## A computational survey of mean nearest-neighbour distance, energy above the bulk, band gap and layer spacing in sheets that contain sulfur

For 8 sheets that contain sulfur, the mean nearest-neighbour distance, energy above the bulk, band gap and layer spacing were determined by calculation. The method was LDA and the code was CP2K.

| crystal | form | mean nearest-neighbour distance (Å) | energy above the bulk (J/m²) | band gap (eV) | layer spacing (Å) |
|---|---|---|---|---|---|
| Bi2TeSeS | 2 layers | 2.919 | 0.296 | 0.466 | 9.4904 |
| SnSeS | 4 layers | 2.612 | 0.231 | 0.572 | 5.8487 |
| GeSeS | 3 layers | 2.451 | 0.228 | 0.000 | 5.7815 |
| Mo4Te2SeS5 | 2 layers | 2.444 | 0.318 | 0.572 | 6.4811 |
| ZrTiSn2S8 | 2 layers | 2.439 | 0.243 | 0.644 | 5.6188 |
| MoSeS | 4 layers | 2.429 | 0.393 | 0.000 | 6.1227 |
| AlBiS3 | 3 layers | 2.410 | 0.323 | 0.000 | 9.2187 |
| ScGaS3 | 3 layers | 2.321 | 0.495 | 0.000 | 8.8677 |

The mean nearest-neighbour distance and the energy above the bulk broadly move in opposite directions: where the former is larger, the latter is usually lower. One exception is Bi2TeSeS relative to GeSeS. The mean nearest-neighbour distance is 2.919 Å for Bi2TeSeS and 2.451 Å for GeSeS, but the energy above the bulk of Bi2TeSeS, 0.296 J/m², is higher than the 0.228 J/m² of GeSeS. Comparing GeSeS with MoSeS, the mean nearest-neighbour distance is almost unchanged (2.451 Å and 2.429 Å), yet the energy above the bulk separates them clearly, with 0.228 J/m² and 0.393 J/m². The highest energy above the bulk in the table belongs to ScGaS3 (0.495 J/m²), and the lowest to GeSeS (0.228 J/m²).